### Calculated values of ionisation energy, minimum direct gap and electron affinity for films that contain selenium

We calculated the ionisation energy, minimum direct gap and electron affinity of 10 films that contain selenium with PBEsol as implemented in PySCF, and the values are collected in the table. Prior to these calculations, the structures were relaxed with PBE.

```
crystal             crystal structure    film  ionisation energy (eV)  minimum direct gap (eV)  electron affinity (eV)
Cd2SeS(11-20)                    P3m1   8.6 Å                    5.92                      1.7                     4.3
In2CdSe4(101)                   I-42m   5.3 Å                    5.88                      1.3                     4.6
Zn2SeS(10-10)                  P6_3mc   3.4 Å                    5.81                      2.2                     3.6
BiSeI(010)                       Pnma   8.4 Å                    5.69                      1.9                     3.9
Hg3TeSeS(11-20)                  P3m1   8.9 Å                    5.20                      0.7                     4.5
Pb3SeS2(11-20)                  P-3m1   4.3 Å                    4.83                      1.8                     3.2
Sn2Pb3Se3S2(11-20)               R-3m   4.3 Å                    4.82                      1.4                     3.4
GeSn2Te2Se(11-20)                P3m1   4.3 Å                    4.80                      1.0                     3.9
Pb5Se4S(010)                     Immm  12.4 Å                    4.55                      1.0                     3.6
La2Se2S(11-20)                  P-6m2   7.0 Å                    3.34                      0.5                     2.8
```

The highest ionisation energy in the set belonged to Cd2SeS(11-20), at 5.92 eV, while La2Se2S(11-20) had the lowest ionisation energy, at 3.34 eV. A tendency was seen for the ionisation energy to be higher in crystals with a larger electron affinity. For Pb5Se4S(010) and Pb3SeS2(11-20), the relation was reversed: Pb5Se4S(010) had the larger electron affinity (3.6 eV, compared with 3.2 eV), yet its ionisation energy (4.55 eV) was lower than that of Pb3SeS2(11-20) (4.83 eV). A further exception was found for Hg3TeSeS(11-20) and Zn2SeS(10-10). Although the electron affinity of Hg3TeSeS(11-20) was larger (4.5 eV vs. 3.6 eV), its ionisation energy of 5.20 eV was lower than the 5.81 eV of Zn2SeS(10-10).